All values in this table were calculated with PET-MAD-S 1.6, using UPET 0.3.1. It covers the density and formation energy of 15 crystals of space group Pm.

```
crystal,density (g/cm³),formation energy (eV/atom)
TiSi2Ge3N8,4.327,-0.7642
Ga2In2Sb3As,5.547,-0.2561
MgZn2CdS4,3.793,-1.1260
La4HN3F2,6.093,-2.2505
HfSi5N8,4.486,-1.2568
ZrHf4TiN4,11.101,-1.5738
Zn6Be4Te6Se3S,5.155,-0.6386
Si4GeC,3.299,0.4756
Ag6AsPSe8,5.810,-0.1446
HfNb3Si4,7.565,-0.7202
ZrSi2N4,3.968,-1.2035
Si7Ge9,4.086,0.0119
Al3Ga2InN6,5.035,-1.0217
NaLaZnCd3P4,5.118,-0.6509
Zr3Si2GeN8,4.431,-1.1290
```

- No clear relation between the formation energy and the density was found in this table.
- The upper end of the density range was 11.101 g/cm³, for ZrHf4TiN4. The lower end was 3.299 g/cm³, for Si4GeC.
- A mean density of 7.717 g/cm³ was found for the 3 crystals that contain hafnium, compared with 4.722 g/cm³ for the remainder.